I used SIESTA with LDA to calculate the effective electron mass, effective hole mass and minimum direct gap of the 8 crystals of space group Cm in this table. Before these calculations I had relaxed all crystal structures with r2SCAN+D3(BJ). I did not calculate the mean atomic mass. It is fixed by the formula of each crystal.

| crystal | mean atomic mass (u) | electron mass (mₑ) | hole mass (mₑ) | minimum direct gap (eV) |
|---|---|---|---|---|
| In6Se5S | 93.0 | 0.07 | 0.114 | 0.31 |
| Ga3In3Te2Se4 | 93.7 | 0.08 | 0.157 | 0.39 |
| Ga2InSe3 | 81.9 | 0.09 | 0.159 | 0.48 |
| Ga3InSe4 | 80.0 | 0.09 | 0.173 | 0.55 |
| SnSeS | 76.6 | 0.35 | 0.425 | 0.70 |
| Ga2TeSe | 86.5 | 0.17 | 0.367 | 0.97 |
| MgSn5O6 | 59.5 | 0.33 | 0.846 | 1.28 |
| ZnCdBr2Cl2 | 68.1 | 0.29 | 1.080 | 3.27 |

As a rule in this table, a larger effective hole mass goes together with a larger effective electron mass. I note ZnCdBr2Cl2 against SnSeS as an exception: the effective hole mass is 1.080 mₑ vs. 0.425 mₑ, so the effective hole mass of ZnCdBr2Cl2 is larger, while its effective electron mass, 0.29 mₑ, is smaller than the 0.35 mₑ I get for SnSeS. Of all entries, SnSeS comes out with the largest effective electron mass (0.35 mₑ). The smallest effective electron mass is that of In6Se5S, at 0.07 mₑ.